Band gap and mean nearest-neighbour distance calculated for crystals that contain magnesium

For 10 crystals that contain magnesium we calculated the band gap and mean nearest-neighbour distance with LAK, using VASP. The results are collected in the table below.

\begin{tabular}{lrrr}
\hline
crystal & structure & band gap (eV) & mean nearest-neighbour distance (Å) \\
\hline
LiMg2Ga & Heusler & 0.000 & 2.878 \\
MgSe & rock salt & 2.599 & 2.748 \\
BaMgSi & P4/nmm & 0.000 & 3.032 \\
MgSiO3 & Cm & 2.200 & 1.735 \\
MgCdS2 & P4/mmm & 1.177 & 2.703 \\
MgS & rock salt & 3.704 & 2.603 \\
MgTe & rock salt & 0.917 & 3.003 \\
BaMgGe & P4/nmm & 0.000 & 3.075 \\
MgHfAl2O6 & P4/mmm & 2.924 & 1.954 \\
Na2MgSe2 & P-4m2 & 3.057 & 2.757 \\
\hline
\end{tabular}

Crystals with a larger band gap generally have a smaller mean nearest-neighbour distance. The comparison of Na2MgSe2 with MgSiO3 runs counter to this trend. Although Na2MgSe2 has the larger band gap of the two (3.057 eV against 2.200 eV), its mean nearest-neighbour distance is larger (2.757 Å against 1.735 Å). The series MgS 3.704 eV, MgSe 2.599 eV, MgTe 0.917 eV differs only in one element, taken successively down a group, and the band gap falls monotonically along it.